## Mean nearest-neighbour distance and maximum atomic spin moment in films that contain manganese

Here we compare mean nearest-neighbour distance and maximum atomic spin moment for 14 films that contain manganese. The values come from calculations with PBE, run in the unnamed plane-wave code.

```
crystal,crystal structure,film,mean nearest-neighbour distance (Å),max. spin moment of an atom (μB)
Hf5Mn2Al3(11-20),–,"8 Å, Mn at the surface",2.7087,2.85
Mn2CoSi(110),F-43m,4.0 Å,2.4103,3.65
MnFeCoNi(110),P4mm,8.2 Å,2.4141,3.59
Mn2AlAs(100),P2_1,4.7 Å,2.4773,3.08
MnNiTeSe(11-20),P3m1,5.8 Å,2.4354,3.38
NbMnSi2Ge2(100),–,"8 Å, Si at the surface",2.5532,1.75
Mn3Fe3Ge8Pb4(100),–,"9 Å, Pb at the surface",2.5275,2.61
MnFeGe4(100),I422,11.9 Å,2.4458,3.16
Ti2MnCo(110),P4/mmm,4.2 Å,2.4155,1.98
NbMnGe4(100),C2/m,4.2 Å,2.6471,2.92
MnMoO4(001),P2/c,7.5 Å,1.8397,3.81
MnFe3Co(0001),–,"8 Å, Mn at the surface",2.4195,3.75
Mn4Al2PbSb(100),–,"10 Å, Pb at the surface",2.5834,3.34
Ba2MnO3(001),C2/c,6.3 Å,2.1567,3.54
```

The largest maximum atomic spin moment belongs to MnMoO4(001) (3.81 μB). The smallest maximum atomic spin moment belongs to NbMnSi2Ge2(100) (1.75 μB). In most cases, the maximum atomic spin moment is smaller when the mean nearest-neighbour distance is larger. This is a tendency, not a law. Mn4Al2PbSb(100) goes against this. Its mean nearest-neighbour distance is larger than that of Ti2MnCo(110), 2.5834 Å against 2.4155 Å. Yet its maximum atomic spin moment is larger: 3.34 μB against 1.98 μB. A similar mean nearest-neighbour distance does not mean a similar maximum atomic spin moment. Mn2CoSi(110) and Ti2MnCo(110) show this: 2.4103 Å and 2.4155 Å, but 3.65 μB and 1.98 μB. Of the crystals listed, 4 contain germanium. On average their maximum atomic spin moment is 2.61 μB, against 3.30 μB for the rest.